### Crystals that contain vanadium: maximum instantaneous d-shell moment, quasiparticle mass enhancement and Sommerfeld coefficient

The table lists the maximum instantaneous d-shell moment, quasiparticle mass enhancement and Sommerfeld coefficient of 9 crystals that contain vanadium, calculated with PBEsol+DMFT in w2dynamics. All crystal structures had been relaxed with another method, rVV10, before these runs. The DMFT results are for the paramagnetic state at 600 K. Mean atomic mass is fixed by the formula and is not a result of the calculations.

<table>
<tr><th>crystal</th><th>max. instantaneous moment of a d shell (μB)</th><th>mass enhancement</th><th>mean atomic mass (u)</th><th>Sommerfeld coefficient γ (mJ/(K²·mol of atoms))</th></tr>
<tr><td>VS2 (P6_3mc)</td><td>1.838</td><td>1.4</td><td>38.35</td><td>3.1</td></tr>
<tr><td>TiVS4 (P-3m1)</td><td>1.873</td><td>1.6</td><td>37.84</td><td>3.1</td></tr>
<tr><td>ZrVS4 (P-3m1)</td><td>1.917</td><td>1.8</td><td>45.07</td><td>6.1</td></tr>
<tr><td>VPt2S6 (C2/m)</td><td>1.935</td><td>2.0</td><td>70.38</td><td>4.5</td></tr>
<tr><td>VSe2 (CdI2 type)</td><td>1.946</td><td>1.6</td><td>69.63</td><td>4.1</td></tr>
<tr><td>HfVSe2S2 (P-3m1)</td><td>1.984</td><td>2.0</td><td>75.25</td><td>7.7</td></tr>
<tr><td>HfVSe2S2 (P3m1)</td><td>1.986</td><td>1.9</td><td>75.25</td><td>5.6</td></tr>
<tr><td>HfVSe4 (P-3m1)</td><td>2.039</td><td>2.0</td><td>90.89</td><td>5.4</td></tr>
<tr><td>VTe2 (CdI2 type)</td><td>2.208</td><td>2.2</td><td>102.05</td><td>7.2</td></tr>
</table>

In most cases, a crystal with a larger maximum instantaneous d-shell moment also has a higher mean atomic mass. Not all crystals follow this. TiVS4 has a larger maximum instantaneous d-shell moment than VS2 (1.873 μB against 1.838 μB) but a lower mean atomic mass (37.84 u against 38.35 u).